A survey of crystals that contain copper by calculated band gap and effective electron mass

For 11 crystals that contain copper, the band gap and effective electron mass listed here were calculated with r2SCAN+D3(BJ), using GPAW.

```
crystal       structure  band gap (eV)  electron mass (mₑ)
GaCuSe2           I-42d           0.63                0.08
InCuCl4            C2/m           0.91                0.55
AlGaCu2Se4          I-4           1.05                0.13
CuCl        zinc blende           0.97                0.27
CuTe2I           P2_1/c           0.89                0.75
CuSbP2Se6            C2           1.07                0.62
InCuBr4            C2/m           0.70                0.43
CuBr          rock salt           0.57                0.33
BaCuSeF          P4/nmm           1.73                0.42
CuI              P4/nmm           2.06                0.23
CuI         zinc blende           1.70                0.18
```

Here the band gap and the effective electron mass appear to vary independently of each other. Between CuBr and CuI (P4/nmm) lies the full spread in band gap, from 0.57 eV to 2.06 eV.